Given below are minimum direct gaps of 8 crystals that contain oxygen, as calculated with evGW@r2SCAN using VASP. Relaxation of the structures was done earlier, with PBEsol, a different method. The mean atomic mass is not a calculated result. It follows from the formula.

| crystal | minimum direct gap (eV) | mean atomic mass (u) |
|---|---|---|
| KTlO (C2/m) | 3.073 | 86 |
| CrBiO3 (R3c) | 3.813 | 62 |
| GaAgO2 (R-3m) | 3.809 | 52 |
| ZrWMoO8 (Cm) | 5.520 | 45 |
| CrSbO3 (R3c) | 4.561 | 44 |
| MgZnO2 (I-42d) | 5.097 | 30 |
| ScCrO3 (R3c) | 5.415 | 29 |
| Li3PO4 (Pmn2_1) | 10.339 | 14 |

A higher mean atomic mass mostly goes with a smaller minimum direct gap here. Against this trend, the minimum direct gap of ZrWMoO8 (5.520 eV) is larger than that of MgZnO2 (5.097 eV), even though the mean atomic mass of ZrWMoO8 (45 u) is higher than that of MgZnO2 (30 u). Of all entries, Li3PO4 has the largest minimum direct gap (10.339 eV) and KTlO the smallest (3.073 eV).